# Density of states near the Fermi level, formation energy, density and volume per atom across crystals that contain tantalum

The table lists the density of states near the Fermi level, formation energy, density and volume per atom of 10 crystals that contain tantalum, all calculated with r2SCAN in VASP.

```
crystal,DOS within 0.2 eV of the Fermi level (states/eV per atom),formation energy (eV/atom),density (g/cm³),volume per atom (Å³)
BaTaO3 (cubic perovskite),0.235,-3.14,8.9,13.7
ZrTa2C3 (I4/mmm),0.287,-0.84,11.6,11.7
TaSiC2 (Pmm2),0.304,0.45,8.4,11.6
TaNb2VC2 (Cm),0.313,-0.60,9.2,13.3
HfTaSiGe (P2_1/m),0.398,-0.49,11.5,16.6
ZrHf2TaSi4 (Pmm2),0.403,-0.42,8.9,17.3
TiTa2Nb2Ru5 (P4/mmm),0.816,-0.42,11.7,15.6
Ta3Re7 (P3m1),0.842,0.14,19.4,15.8
HfTaC (P3m1),0.855,-0.73,13.8,14.9
TaNb (P4/nmm),1.395,0.00,12.6,18.1
```

Crystals with a higher density of states near the Fermi level tend to have a higher density as well. One exception involves ZrHf2TaSi4 and ZrTa2C3. Although ZrHf2TaSi4 has the higher density of states near the Fermi level, with 0.403 states/eV per atom against 0.287 states/eV per atom, its density of 8.9 g/cm³ is lower than that of ZrTa2C3, 11.6 g/cm³. At the top of the range in density of states near the Fermi level stands TaNb with 1.395 states/eV per atom. At the bottom stands BaTaO3 with 0.235 states/eV per atom.